Crystals of space group I222: bulk modulus, shear modulus, lattice parameter a and formation energy

The bulk modulus, shear modulus, lattice parameter a and formation energy given here for 6 crystals of space group I222 are computed values. They come from MACE-MPA-0 calculations carried out with MACE.

\begin{tabular}{lrrrr}
\hline
crystal & bulk modulus (GPa) & shear modulus (GPa) & a (Å) & formation energy (eV/atom) \\
\hline
BaAlGaTe4 & 19.5 & 13 & 6.8189 & -0.8690 \\
Cs4VInP4 & 22.5 & 7 & 6.4431 & -0.3911 \\
SrAlGaTe4 & 24.0 & 15 & 6.8020 & -0.8143 \\
CaAlGaTe4 & 25.6 & 12 & 6.7852 & -0.7450 \\
ZrTi2NbGe4O16 & 160.1 & 55 & 5.4064 & -2.4158 \\
Hf2Ti4SiGeO16 & 175.9 & 58 & 5.3750 & -3.0719 \\
\hline
\end{tabular}

Crystals with a larger lattice parameter a tend to have a lower bulk modulus. The trend is not strict. Compare SrAlGaTe4 with Cs4VInP4. The lattice parameter a is 6.8020 Å for SrAlGaTe4 and 6.4431 Å for Cs4VInP4. The bulk modulus, however, is 24.0 GPa for SrAlGaTe4 and 22.5 GPa for Cs4VInP4, so that of SrAlGaTe4 is higher.